Using the unnamed code, the band gap and mean nearest-neighbour distance of the 11 sheets that contain selenium collected in this table were computed with PBE+D3(BJ).

```json
[
  {"crystal": "Hf3Se2S4", "form": "2 layers", "band gap (eV)": 0.7, "mean nearest-neighbour distance (Å)": 2.563},
  {"crystal": "GeAsSe", "form": "2 layers", "band gap (eV)": 1.6, "mean nearest-neighbour distance (Å)": 2.410},
  {"crystal": "Ga4In2SeS5", "form": "2 layers", "band gap (eV)": 1.5, "mean nearest-neighbour distance (Å)": 2.405},
  {"crystal": "ZnCd3Se4", "form": "5 layers", "band gap (eV)": 0.9, "mean nearest-neighbour distance (Å)": 2.621},
  {"crystal": "ZnSnSe2", "form": "single layer", "band gap (eV)": 1.3, "mean nearest-neighbour distance (Å)": 2.564},
  {"crystal": "In6Se5S", "form": "single layer", "band gap (eV)": 1.6, "mean nearest-neighbour distance (Å)": 2.630},
  {"crystal": "Hf2TeSe2S", "form": "3 layers", "band gap (eV)": 0.0, "mean nearest-neighbour distance (Å)": 2.636},
  {"crystal": "Sn4Se7S", "form": "single layer", "band gap (eV)": 0.8, "mean nearest-neighbour distance (Å)": 2.690},
  {"crystal": "Ni2TeSe", "form": "3 layers", "band gap (eV)": 0.0, "mean nearest-neighbour distance (Å)": 2.398},
  {"crystal": "TiSeS", "form": "2 layers", "band gap (eV)": 0.0, "mean nearest-neighbour distance (Å)": 2.452},
  {"crystal": "ZrSe3", "form": "2 layers", "band gap (eV)": 0.0, "mean nearest-neighbour distance (Å)": 2.563}
]
```

No clear relation between the mean nearest-neighbour distance and the band gap is apparent in this table. For Ga4In2SeS5 and Ni2TeSe, the mean nearest-neighbour distance is nearly identical (2.405 Å and 2.398 Å), whereas the band gap differs markedly (1.5 eV and 0.0 eV).